Each row of the table is one of 8 crystals of two elements. The columns give the volume per atom and band gap. All entries were obtained with r2SCANh in the unnamed code.

```
crystal            volume per atom (Å³)  band gap (eV)
PtS2 (CdI2 type)                   18.7            1.4
KI (rock salt)                     44.5            5.1
BaS (CsCl type)                    28.2            2.5
NaI (rock salt)                    33.7            5.0
KBr (CsCl type)                    31.4            5.4
WSe2 (P6_3/mmc)                    20.7            1.6
RbBr (rock salt)                   41.5            5.5
ZnS (zinc blende)                  19.6            3.4
```

No crystal in the table exceeds the volume per atom of KI, which is 44.5 Å³. None falls below that of PtS2, which is 18.7 Å³. In most pairs of crystals, the one with the larger band gap also has the larger volume per atom. KBr does not fit this pattern when set beside KI. Its band gap is larger, 5.4 eV against 5.1 eV. Its volume per atom is smaller, 31.4 Å³ against 44.5 Å³. The mean volume per atom is 22.2 Å³ for the 3 crystals that contain sulfur. For the rest it is 34.4 Å³.